### Distance to the site's neighbours and change in volume per atom of point defects in crystals that contain indium

SevenNet calculations with SevenNet-l3i5 gave the distance to the site's neighbours and change in volume per atom of the 9 point defects in crystals that contain indium set out in the table.

| crystal | crystal structure | defect | mean distance to neighbours (Å) | change in volume (%) |
|---|---|---|---|---|
| In | P6_3/mmc | 6.25% Sn | 3.3737 | 0.026 |
| AlIn3S6 | R3 | Hg-doped, cell of 30 atoms | 2.9857 | 0.667 |
| AlGa2InSb4 | Pm | 6.25% Te | 2.8411 | 0.347 |
| AlInSbAs | R3m | 25% Si | 2.7700 | −0.844 |
| GaInSb2 | P-4m2 | Si-doped, cell of 32 atoms | 2.6219 | 0.029 |
| InAs | zinc blende | 6.25% Mn | 2.5130 | −1.735 |
| Sc3InN4 | P4/mmm | O-doped, cell of 32 atoms | 2.3309 | 0.012 |
| Al5InP6 | P3m1 | 16.7% C | 2.1617 | −8.273 |
| VInC2 | P3m1 | 6.25% N | 1.8769 | −0.451 |

Where the distance to the site's neighbours is larger, the change in volume per atom is mostly larger as well, though not in every case. It does not hold for In with 6.25% Sn against AlGa2InSb4 with 6.25% Te: distance to the site's neighbours 3.3737 Å against 2.8411 Å, but change in volume per atom 0.026 % against 0.347 %, so the change in volume per atom of In with 6.25% Sn is smaller. Likewise for AlInSbAs with 25% Si and O-doped Sc3InN4, where AlInSbAs with 25% Si has the larger distance to the site's neighbours of the two at 2.7700 Å (against 2.3309 Å for O-doped Sc3InN4) but a change in volume per atom of −0.844 %, which is smaller than the 0.012 % found for O-doped Sc3InN4. The largest change in volume per atom in the table belongs to Hg-doped AlIn3S6 (0.667 %), and the smallest to Al5InP6 with 16.7% C (−8.273 %).